Crystals of two elements and their elastic constant C13, elastic constant C33 and elastic constant C12

We report the elastic constant C13, elastic constant C33 and elastic constant C12 of 12 crystals of two elements. The values were obtained from PBEsol calculations in VASP 6.6.1.

```
crystal  structure  C13 (GPa)  C33 (GPa)  C12 (GPa)
MoB3          R-3m        167     436.92        111
CaCd2     P6_3/mmc         27     105.85         29
CuRu2       P4/mmm        217     336.02         13
AuC6        P6/mmm         23      17.92        121
WB         WC type        233     507.03        265
InNi3       I4/mmm        167     206.88        135
HgSe      wurtzite         36      81.51         45
CuSe      P4_2/mmc         66     171.92         29
PbO2        rutile        116     262.31        126
CdTe           R3m         28      70.23         34
BeCl2       P3_121         13      67.27         13
YAg2        I4/mmm         69     150.66         80
```

Across the table, the elastic constant C33 spans from 17.92 GPa for AuC6 up to 507.03 GPa for WB. Crystals with a higher elastic constant C33 tend to have a higher elastic constant C13 as well. MoB3 and CuRu2 run against this tendency. MoB3 has the higher elastic constant C33 of the two (436.92 GPa against 336.02 GPa), yet its elastic constant C13 is lower (167 GPa against 217 GPa).